# Results for crystals that contain carbon: minimum direct gap and mean nearest-neighbour distance

The minimum direct gap and mean nearest-neighbour distance reported here for 8 crystals that contain carbon are calculated values. They were obtained with ABINIT, using AM05. The column for the mean atomic mass contains no calculated results, since this quantity is determined by the formula.

| crystal | structure | minimum direct gap (eV) | mean atomic mass (u) | mean nearest-neighbour distance (Å) |
|---|---|---|---|---|
| SnC | zinc blende | 0.82 | 65.4 | 2.1797 |
| HfC | zinc blende | 0.20 | 95.3 | 2.1638 |
| Li2As2C | I4/mmm | 0.74 | 35.1 | 2.1303 |
| Li2P2C | I4/mmm | 0.95 | 17.6 | 2.0262 |
| HfSiC2 | R3m | 1.21 | 57.6 | 1.9616 |
| HfSiC2 | P3m1 | 1.32 | 57.6 | 1.9425 |
| SiC | P6_3mc | 3.27 | 20.0 | 1.8821 |
| Li2CN2 | I4/mmm | 3.85 | 10.8 | 1.5702 |

Where the minimum direct gap is larger, the mean nearest-neighbour distance is mostly smaller. Counter to this tendency, the mean nearest-neighbour distance of SnC (2.1797 Å) is larger than that of HfC (2.1638 Å), even though the minimum direct gap of SnC is larger (0.82 eV vs 0.20 eV).